Density of states near the Fermi level, density, formation energy and volume per atom, calculated for crystals that contain niobium

Calculated values of density of states near the Fermi level, density, formation energy and volume per atom are given for 9 crystals that contain niobium. The calculations used optB88-vdW in SIESTA 5.4.2.

```
crystal     structure  DOS within 0.2 eV of the Fermi level (states/eV per atom)  density (g/cm³)  formation energy (eV/atom)  volume per atom (Å³)
ZrNbSn2O6        Pmm2                                                       0.24             5.96                     -2.4828                14.411
ScNbPS2           R3m                                                       0.49             3.94                     -1.4748                19.617
ZrNbGe2O6        Pmm2                                                       0.24             5.06                     -2.3395                13.948
ZrNbTe2S2       P-6m2                                                       0.97             5.67                     -0.9466                24.575
TaNb4As5         C2/m                                                       0.64             8.20                     -0.2520                18.777
TaNbMoP3         Amm2                                                       0.35             8.15                     -0.8384                15.709
Ti2NbN3          Immm                                                       0.44             6.33                     -1.9256                10.090
ZrNbPb2O6        Pmm2                                                       0.37             8.09                     -2.5457                14.249
ZrNbNi4Si4       Cmmm                                                       0.63             6.51                     -0.6198                13.559
```

As a tendency, a higher formation energy goes with a higher density of states near the Fermi level. Compare ZrNbGe2O6 with ZrNbPb2O6: the formation energy is -2.3395 eV/atom against -2.5457 eV/atom, so higher for ZrNbGe2O6, while the density of states near the Fermi level of ZrNbGe2O6 is lower, 0.24 states/eV per atom against 0.37 states/eV per atom. Of the entries, 3 contain oxygen. Their mean density of states near the Fermi level is 0.28 states/eV per atom, compared with 0.59 states/eV per atom for the others.